Calculations with PET-OMAD-S in UPET 0.3.1 gave the formation energy, volume per atom and density of 8 crystals of space group Pm that contain nitrogen, which are listed in the table. The mean atomic mass in the table was not a result of the calculations but followed from the formula.

| crystal | formation energy (eV/atom) | volume per atom (Å³) | mean atomic mass (u) | density (g/cm³) |
|---|---|---|---|---|
| AlGa3As3N | −0.29 | 19.340 | 59.37 | 5.1 |
| NbZn2BiN4 | −0.12 | 13.071 | 61.08 | 7.8 |
| Y2Al3Ga3N8 | −1.08 | 11.977 | 36.25 | 5.0 |
| Sc4Ga3BN8 | −1.10 | 11.951 | 31.99 | 4.4 |
| Si5PbN8 | −0.74 | 11.389 | 32.83 | 4.8 |
| TiTa2CN2 | −1.03 | 11.114 | 74.97 | 11.2 |
| Si2GeN4 | −0.88 | 11.080 | 26.40 | 4.0 |
| Sc4Al3GaN8 | −1.50 | 9.961 | 27.66 | 4.6 |

In most pairs of crystals, the one with the higher mean atomic mass also had the higher density. Sc4Ga3BN8 and Sc4Al3GaN8 did not fit this. The mean atomic mass of Sc4Ga3BN8 was higher (31.99 u against 27.66 u), but its density, 4.4 g/cm³, was lower than the 4.6 g/cm³ of Sc4Al3GaN8. The lower density of Sc4Ga3BN8 comes entirely from the space its atoms occupy. Its volume per atom is 11.951 Å³, compared with 9.961 Å³ for Sc4Al3GaN8, and this more than offsets its heavier atoms.